Calculations with PBEsol, run in Quantum ESPRESSO 7.5, provide the density of states near the Fermi level and volume per atom of the 8 crystals of space group C2/m in the table below.

```
crystal,DOS within 0.2 eV of the Fermi level (states/eV per atom),volume per atom (Å³)
W6Mo,0.487,15.627
Cu3AuSn4,0.317,19.334
FeNiMo4B4,0.453,10.060
Nb2W3,0.494,16.261
Ni3Se4,0.542,15.958
NbW6,0.380,15.874
Pt4SiGe,0.250,15.798
NiPtRu2,1.424,13.071
```

The volume per atom ranges from 10.060 Å³ for FeNiMo4B4 to 19.334 Å³ for Cu3AuSn4. The density of states near the Fermi level does not follow the volume per atom in any clear way here. Splitting the table, we find a mean volume per atom of 13.030 Å³ for the 3 crystals that contain nickel and of 16.579 Å³ for all others.